# Summary of volume per atom and effective electron mass in crystals of space group R-3m

This table covers 11 crystals of space group R-3m. Their volume per atom and effective electron mass were calculated in CP2K 2026.2 at the PBEsol level.

| crystal | volume per atom (Å³) | electron mass (mₑ) |
|---|---|---|
| YTlS2 | 25.219 | 1.11 |
| LiScO2 | 12.446 | 0.56 |
| NaTaN2 | 11.781 | 0.63 |
| CaPbCl4 | 26.591 | 0.70 |
| SnSiO4 | 22.854 | 0.51 |
| RbTaN2 | 14.271 | 0.43 |
| KYS2 | 25.163 | 0.53 |
| GeSnO4 | 25.270 | 0.27 |
| CuScO2 | 12.643 | 0.62 |
| ScAgO2 | 13.645 | 0.56 |
| K2ZnC2O6 | 12.176 | 0.66 |

Here the volume per atom does not follow the effective electron mass in any obvious way. Averaged over the 3 entries that contain scandium, the volume per atom is 12.911 Å³. For the rest it is 20.416 Å³.